**Arsenic-doped crystals that contain tellurium: distance to the site's neighbours and maximum gap near the Fermi level**

This table contains calculated distance to the site's neighbours and maximum gap near the Fermi level for 10 arsenic-doped crystals that contain tellurium. Method: PBEsol. Program: GPAW.

```
crystal	crystal structure	defect	mean distance to neighbours (Å)	max. gap near the Fermi level (eV)
WTe2	–	As-doped, sheet, cell of 36 atoms	2.56	1.158
MgCdTe2	R3m	As-doped, +0.75% biaxial strain in the (0001) plane, cell of 28 atoms	2.59	1.083
ZnTe	wurtzite	As-doped, cell of 36 atoms	2.40	1.298
Li2Cu2TeSe	P4mm	As-doped, cell of 24 atoms	2.60	0.690
Ge6Te3SeS2	P1	As-doped, cell of 24 atoms	2.60	0.294
Al6Te2Se3S	–	As-doped, sheet, cell of 36 atoms	2.43	1.281
GeTe	R3m	As-doped, +1% biaxial strain in the (0001) plane, cell of 32 atoms	2.80	0.294
Al4Te2SeS	–	As-doped, sheet, cell of 32 atoms	2.47	1.163
Cd2TeSe	R3m	As-doped, cell of 28 atoms	2.57	0.284
Li8TeS3	Pm-3m	As-doped, cell of 48 atoms	2.56	2.038
```

Across the table, the distance to the site's neighbours ranges from 2.40 Å for As-doped ZnTe to 2.80 Å for As-doped GeTe. A larger maximum gap near the Fermi level mostly goes with a smaller distance to the site's neighbours in this set. Against the trend, As-doped Li2Cu2TeSe, although its maximum gap near the Fermi level (0.690 eV) is larger than that of As-doped Cd2TeSe (0.284 eV), has a distance to the site's neighbours of 2.60 Å, which is larger than the 2.57 Å of As-doped Cd2TeSe.